**Maximum zone-centre phonon frequency without LO shift, Poisson's ratio and Young's modulus of crystals that contain yttrium**

For 8 crystals that contain yttrium, the maximum zone-centre phonon frequency without LO shift, Poisson's ratio and Young's modulus given below were obtained from PET-MAD-S 1.6 calculations performed with UPET.

\begin{tabular}{lrrr}
\hline
crystal & max. phonon at Γ, no LO shift (cm⁻¹) & Poisson's ratio & Young's modulus (GPa) \\
\hline
YGaN2 (Cm) & 697.4 & 0.3302 & 131.9 \\
YSc2F9 (Cmmm) & 626.5 & 0.3199 & 95.9 \\
YAl3Ga2N6 (Cm) & 817.7 & 0.2968 & 218.3 \\
Y2ClF (R3m) & 266.8 & 0.2876 & 67.7 \\
Y2ScInN4 (Cm) & 590.7 & 0.2497 & 252.6 \\
YScIn2N4 (Pmmm) & 584.8 & 0.2439 & 285.0 \\
YAlN2 (C2/m) & 734.8 & 0.2027 & 238.6 \\
Y2Sc3N5 (I4/mmm) & 637.8 & 0.1692 & 324.8 \\
\hline
\end{tabular}

The highest Poisson's ratio in the table is that of YGaN2, at 0.3302, whereas Y2Sc3N5, at 0.1692, has the lowest. For most of the crystals, a higher Young's modulus goes together with a lower Poisson's ratio. An exception is YGaN2: its Young's modulus (131.9 GPa) is higher than that of Y2ClF (67.7 GPa), yet its Poisson's ratio (0.3302) is higher than that of Y2ClF (0.2876).